Here are 10 crystals of space group P6_3/mmc with their Poisson's ratio and shear modulus, all calculated with SevenNet-l3i5 in SevenNet.

| crystal | Poisson's ratio | shear modulus (GPa) |
|---|---|---|
| Al5Ni2 | 0.3526 | 37.2 |
| Ti3AlN2 | 0.2844 | 97.7 |
| Ti3GaN2 | 0.3033 | 97.7 |
| CoPtSi | 0.4070 | 54.2 |
| GaInCu2O5 | 0.4033 | 29.2 |
| Ti3InN2 | 0.2961 | 82.4 |
| TiCuSb | 0.3915 | 31.1 |
| CoIrSi | 0.3844 | 70.2 |
| NaLiS2 | 0.4018 | 4.5 |
| NiPtSi | 0.3980 | 51.4 |

The Poisson's ratio hardly separates NaLiS2 (0.4018) from NiPtSi (0.3980), while the shear modulus does: 4.5 GPa for NaLiS2, 51.4 GPa for NiPtSi. I see a tendency for the shear modulus to be lower in crystals whose Poisson's ratio is higher. Compare CoPtSi with TiCuSb. The Poisson's ratio is 0.4070 for CoPtSi and 0.3915 for TiCuSb. The shear modulus is 54.2 GPa and 31.1 GPa. So CoPtSi has the higher Poisson's ratio and yet the higher shear modulus.